The table lists the band gap and volume per atom of 12 crystals that contain zinc, calculated with PBEsol in VASP 6.6.1. Mean atomic mass comes from the formula, not from the calculations.

```
crystal              band gap (eV)  volume per atom (Å³)  mean atomic mass (u)
Ba2ZnHgO4 (P4/mmm)            0.00                  18.3                  75.6
LaZn2 (cubic Laves)           0.00                  20.1                  89.9
Pr2ZnO4 (I4/mmm)              0.00                  13.3                  58.7
ZnCu3F8 (Cmmm)                0.00                  11.3                  34.0
MgZnSe2 (P4/mmm)              0.00                  19.3                  61.9
MgZn5P (P4/mmm)               0.00                  15.9                  54.6
Zn2CdO3 (Cmc2_1)              0.19                  13.1                  48.5
ZnSiAsP (P-4)                 1.08                  20.0                  49.8
MgZn5O6 (R3)                  1.09                  11.9                  37.3
TiZnO3 (I4/mcm)               1.53                  10.4                  32.2
Zn2Al3GaO8 (Cm)               2.28                  10.1                  29.2
Mg3ZnBe2Cd2S8 (P2)            2.56                  20.2                  39.9
```

The volume per atom ranges from 10.1 Å³ for Zn2Al3GaO8 to 20.2 Å³ for Mg3ZnBe2Cd2S8. As a rule, a larger volume per atom goes with a higher mean atomic mass in this table.

One exception: Mg3ZnBe2Cd2S8 has a larger volume per atom than Ba2ZnHgO4 (20.2 Å³ against 18.3 Å³), while its mean atomic mass is lower (39.9 u against 75.6 u). Averaged over the 6 crystals that contain oxygen, the volume per atom is 12.8 Å³. The remaining crystals average 17.8 Å³. LaZn2 (20.1 Å³) and Mg3ZnBe2Cd2S8 (20.2 Å³) nearly match in volume per atom. In mean atomic mass they differ clearly, 89.9 u against 39.9 u.